**Calculated effective hole masses for crystals of space group Pmm2**

For 16 crystals of space group Pmm2, the effective hole masses were calculated with PBE. The calculations were done in CP2K. The table shows the results. A relaxation with PBEsol was done first. The calculations here use the resulting structures. The mean atomic mass depends only on the chemical formula. It is therefore not a calculated property.

| crystal | hole mass (mₑ) | mean atomic mass (u) |
|---|---|---|
| KScTi2O6 | 2.27 | 27.58 |
| KNaHf4Bi2O12 | 1.75 | 69.30 |
| Hf3Si2GeSn2O16 | 1.72 | 48.24 |
| HfSi2Ge3Sn2O16 | 1.57 | 39.41 |
| ZrHf2SnO8 | 1.39 | 57.91 |
| TaPb2BiO6 | 1.28 | 90.03 |
| BaCaTi2O6 | 1.20 | 36.91 |
| HfPbBi2O6 | 1.08 | 89.96 |
| HfSnPb2O6 | 0.62 | 80.76 |
| ZrSnPb2O6 | 0.61 | 72.03 |
| ZrSiGe2O6 | 0.59 | 36.06 |
| SrHfTiPbO6 | 0.54 | 61.72 |
| SrZrTiPbO6 | 0.54 | 52.99 |
| CaZrTiPbO6 | 0.52 | 48.24 |
| ZrTiSnPbO6 | 0.49 | 56.10 |
| Si3Ge | 0.19 | 39.22 |

The effective hole mass ranges from 0.19 mₑ for Si3Ge to 2.27 mₑ for KScTi2O6. In this table, the mean atomic mass and the effective hole mass are not clearly related. I split the table into two groups. The 8 crystals that contain lead have a mean effective hole mass of 0.71 mₑ. For the rest, the mean is 1.33 mₑ.